### Fermi velocity, volume per atom, formation energy and density of states near the Fermi level for a set of crystals that contain ruthenium

Listed here are 6 crystals that contain ruthenium with their Fermi velocity, volume per atom, formation energy and density of states near the Fermi level, calculated with BEEF-vdW in VASP.

<table>
<tr><th>crystal</th><th>structure</th><th>mean Fermi velocity (×10⁵ m/s)</th><th>volume per atom (Å³)</th><th>formation energy (eV/atom)</th><th>DOS within 0.2 eV of the Fermi level (states/eV per atom)</th></tr>
<tr><td>Ta2Ru</td><td>I4/mmm</td><td>3.67</td><td>16.8</td><td>-0.2957</td><td>0.92</td></tr>
<tr><td>TaCuRu2</td><td>Heusler</td><td>2.79</td><td>14.6</td><td>-0.1046</td><td>1.33</td></tr>
<tr><td>RuMo2</td><td>I4/mmm</td><td>3.84</td><td>15.5</td><td>0.2039</td><td>1.31</td></tr>
<tr><td>TiTaRu2</td><td>Heusler</td><td>3.13</td><td>15.4</td><td>-0.5439</td><td>1.01</td></tr>
<tr><td>Nb2Ru</td><td>I4/mmm</td><td>3.85</td><td>16.8</td><td>-0.1997</td><td>0.97</td></tr>
<tr><td>TaInRu2</td><td>Heusler</td><td>2.62</td><td>16.3</td><td>-0.3164</td><td>0.16</td></tr>
</table>

The density of states near the Fermi level tends to be lower in crystals whose volume per atom is larger. For Nb2Ru and TaInRu2 the order is not as expected. Nb2Ru has a larger volume per atom (16.8 Å³ against 16.3 Å³) and a higher density of states near the Fermi level (0.97 states/eV per atom against 0.16 states/eV per atom).